This table contains 13 crystals that contain cadmium and their mean nearest-neighbour distance and formation energy, each calculated with MACE-MPA-0 in MACE 0.3.16.

```
crystal,structure,mean nearest-neighbour distance (Å),formation energy (eV/atom)
Mg3CdO4,P-4m2,2.0224,-2.3300
LiCdPO4,I-4,1.7182,-2.2046
CdHClO,P6_3mc,1.7489,-1.2446
ZnCd3O4,C2/m,2.2715,-1.1912
Cd3HgO4,C2/m,2.2144,-0.9264
Cd3Se2S,Imm2,2.6202,-0.6379
ZnBeCdSe3,P3m1,2.3965,-0.6337
CdCu2SnTe4,I-42m,2.6710,-0.2482
Mg3Cd,Cu3Au type,3.1480,-0.0626
Zn4CdCoAu2,R-3m,2.6034,-0.0462
NaGa2Cd,Heusler,3.0414,-0.0343
V3Cd8Pd,P4/mmm,2.9583,0.1920
CdSi2,R-3m,2.5782,0.2804
```

Crystals with a larger mean nearest-neighbour distance tend to have a higher formation energy. Mg3Cd and CdSi2 run against this tendency: Mg3Cd has the larger mean nearest-neighbour distance (3.1480 Å against 2.5782 Å), yet its formation energy is lower (−0.0626 eV/atom against 0.2804 eV/atom). CdCu2SnTe4 and Zn4CdCoAu2 form a further exception: CdCu2SnTe4 has the larger mean nearest-neighbour distance (2.6710 Å against 2.6034 Å), yet its formation energy is lower than that of Zn4CdCoAu2 (−0.2482 eV/atom against −0.0462 eV/atom). The largest mean nearest-neighbour distance in the table belongs to Mg3Cd, at 3.1480 Å. The smallest mean nearest-neighbour distance belongs to LiCdPO4, at 1.7182 Å.